### Crystals that contain oxygen and their effective electron mass, effective hole mass and band gap

We calculated the effective electron mass, effective hole mass and band gap of 7 crystals that contain oxygen with LDA in VASP 6.6.1. The results are collected in the table below. Before these calculations, the structures had been relaxed with r2SCAN, which is a different method. The mean atomic mass follows from the chemical formula alone, so it is not a calculated result.

| crystal | structure | mean atomic mass (u) | electron mass (mₑ) | hole mass (mₑ) | band gap (eV) |
|---|---|---|---|---|---|
| Al4GeO8 | C2/m | 24 | 0.4 | 4.242 | 3.97 |
| Mg2SiGeO6 | R3 | 25 | 0.4 | 2.124 | 4.82 |
| ZrSi3O8 | C2/m | 25 | 1.2 | 1.575 | 2.93 |
| ZrHfSi2O8 | Imm2 | 38 | 1.2 | 1.740 | 2.93 |
| Hf2SiGeO8 | Imm2 | 49 | 0.4 | 1.689 | 2.39 |
| VAg3O4 | C2/c | 55 | 1.3 | 1.214 | 0.82 |
| Y4Hf3SnO14 | R-3m | 56 | 0.6 | 1.094 | 3.49 |

Among these crystals, the effective hole mass ranges from 1.094 mₑ for Y4Hf3SnO14 to 4.242 mₑ for Al4GeO8. In general, the mean atomic mass is lower where the effective hole mass is larger, although there are exceptions. Compare ZrHfSi2O8 and ZrSi3O8. ZrHfSi2O8 has the larger effective hole mass, 1.740 mₑ against 1.575 mₑ. Its mean atomic mass, however, is higher: 38 u against 25 u.